The following table holds the elastic constant C13, formation energy, lattice parameter c and Debye temperature of 10 crystals of space group I-42m that contain arsenic. Each value was obtained from a MACE-MPA-0 calculation in MACE.

```
crystal,C13 (GPa),formation energy (eV/atom),c (Å),elastic Debye temperature (K)
BeCdPb2As4,46.0,0.024,11.50,180
ZnBePb2As4,49.9,-0.002,11.57,199
In2CdGeAs4,43.9,-0.168,11.92,214
In4SbAsP2,45.4,-0.185,12.33,223
In4As3P,48.7,-0.247,12.25,230
BeCdSn2As4,48.2,-0.142,11.56,230
ZnBeSn2As4,51.4,-0.185,11.52,268
ZnBeSi2As4,60.1,-0.190,11.15,355
Al4As3P,72.2,-0.523,11.32,400
Al4AsP3,77.0,-0.596,11.08,481
```

Crystals with a higher Debye temperature tend to have a lower formation energy. Compare BeCdSn2As4 with In4SbAsP2. The Debye temperature is 230 K for BeCdSn2As4 and 223 K for In4SbAsP2. The formation energy, however, is −0.142 eV/atom for BeCdSn2As4 and −0.185 eV/atom for In4SbAsP2, so it is higher for BeCdSn2As4. The 4 crystals that contain phosphorus have a mean formation energy of −0.388 eV/atom. The others average −0.111 eV/atom.